# Films that contain selenium: band gap, ionisation energy and electron affinity

The band gap, ionisation energy and electron affinity of 6 films that contain selenium are shown below. They were computed with VASP at the PBEsol+D3(BJ) level. The calculations used structures relaxed beforehand with PBEsol.

<table>
<tr><th>crystal</th><th>crystal structure</th><th>film</th><th>band gap (eV)</th><th>ionisation energy (eV)</th><th>electron affinity (eV)</th></tr>
<tr><td>MgZnSe2(11-20)</td><td>R3m</td><td>10.2 Å</td><td>2.13</td><td>5.888</td><td>3.755</td></tr>
<tr><td>CdSe(10-10)</td><td>wurtzite</td><td>18.6 Å</td><td>0.92</td><td>5.684</td><td>4.759</td></tr>
<tr><td>Sb4Te3Se3(010)</td><td>C2/m</td><td>8.3 Å</td><td>0.84</td><td>4.918</td><td>4.083</td></tr>
<tr><td>BaSeS3(100)</td><td>P2_1/m</td><td>16.3 Å</td><td>1.08</td><td>4.785</td><td>3.700</td></tr>
<tr><td>Na2Li2TeSe(11-20)</td><td>R3m</td><td>9.4 Å</td><td>2.24</td><td>4.471</td><td>2.228</td></tr>
<tr><td>K4TeSe(11-20)</td><td>R-3m</td><td>11.1 Å</td><td>1.82</td><td>3.767</td><td>1.944</td></tr>
</table>

Among these crystals, the ionisation energy is highest for MgZnSe2(11-20) and lowest for K4TeSe(11-20). The values are 5.888 eV and 3.767 eV. Crystals with a higher ionisation energy mostly have a larger electron affinity as well. MgZnSe2(11-20) and CdSe(10-10) are an exception. MgZnSe2(11-20) has the higher ionisation energy (5.888 eV against 5.684 eV). Yet its electron affinity is smaller, at 3.755 eV against 4.759 eV.